Effective hole mass, effective electron mass and minimum direct gap across crystals of three elements

This table gives effective hole mass, effective electron mass and minimum direct gap for 6 crystals of three elements. Calculations done in VASP 6.6.1 at the MGGAC level. Geometry came from an earlier relaxation with HSE06, not with the method used here. Mean atomic mass here is a formula value, not an output of the runs.

\begin{tabular}{lrrrrr}
\hline
crystal & structure & hole mass (mₑ) & mean atomic mass (u) & electron mass (mₑ) & minimum direct gap (eV) \\
\hline
SrCaO2 & P-3m1 & 0.919 & 39.9 & 0.77 & 4.0 \\
SrPbO2 & P-3m1 & 0.743 & 81.7 & 0.46 & 1.0 \\
Ge2Bi2Se5 & Cm & 0.426 & 106.5 & 0.21 & 0.9 \\
Si5SnN8 & Pm & 1.214 & 26.5 & 0.55 & 4.2 \\
Nb2MoO8 & Cmm2 & 2.251 & 37.3 & 1.59 & 2.3 \\
LaAlO3 & R-3c & 1.644 & 42.8 & 0.73 & 4.7 \\
\hline
\end{tabular}

Effective electron mass runs from 0.21 mₑ for Ge2Bi2Se5 up to 1.59 mₑ for Nb2MoO8. Where the effective electron mass is larger, the effective hole mass is mostly larger as well. Not all pairs follow. For SrCaO2, effective electron mass is 0.77 mₑ and effective hole mass is 0.919 mₑ. For Si5SnN8, effective electron mass is 0.55 mₑ and effective hole mass is 1.214 mₑ. So the larger effective electron mass comes with the smaller effective hole mass here.